**Computed maximum zone-centre phonon frequency without LO shift and density of selected crystals of space group P4/mmm**

The maximum zone-centre phonon frequency without LO shift and density of 9 crystals of space group P4/mmm are given in the table below. None of these values is measured: each was calculated with PET-OMAD-S in UPET.

```
crystal    max. phonon at Γ, no LO shift (cm⁻¹)  density (g/cm³)
Cs2AgBiI6                                   112            5.100
ZnSnSe2                                     149            6.351
LaY4Mg5                                     222            3.759
Ta3Al5                                      323            8.784
Ca2YPC                                      427            3.251
YScIn2N4                                    572            6.834
BaTi2PbO6                                   666            7.238
YScGa2N4                                    669            5.978
YScAl2N4                                    752            4.630
```

The density and the maximum zone-centre phonon frequency without LO shift do not appear to be related in any obvious way here.